A table of elastic constant C11, Young's modulus and density for crystals that contain potassium

This table summarizes elastic constant C11, Young's modulus and density of 12 crystals that contain potassium, as computed at the PBEsol level with VASP 6.6.1.

```
crystal	structure	C11 (GPa)	Young's modulus (GPa)	density (g/cm³)
K4BeSb2	R-3m	25	14.55	2.46
KHfPBr2	P-6m2	60	21.05	4.48
KNa2Bi	Heusler	29	29.77	4.05
KTcO4	I4_1/a	36	30.08	3.32
KNaH2	P4/mmm	36	33.04	1.46
KZnSb	P6_3/mmc	89	47.85	4.10
K3NaS2O8	P-3m1	67	52.39	2.72
K2Be2BiAs	P-6m2	100	59.94	4.11
KTiS2	P-3m1	107	93.82	3.14
KLaHfO4	P4/nmm	184	116.51	6.47
KLaSn2O6	P4/mmm	294	221.72	6.34
KLuSn2O6	P4/mmm	304	223.61	7.05
```

- The data show a tendency for density to be higher where elastic constant C11 is higher.
- For KTiS2 and KHfPBr2, the trend is reversed: 107 GPa against 60 GPa in elastic constant C11, but 3.14 g/cm³ against 4.48 g/cm³ in density, so the density of KTiS2 is lower.
- With 7.05 g/cm³, the density of KLuSn2O6 is the highest in the set. At the other end, KNaH2 has 1.46 g/cm³.
- Among the 3 crystals that contain sodium, the mean density is 2.74 g/cm³. For all others it is 4.61 g/cm³.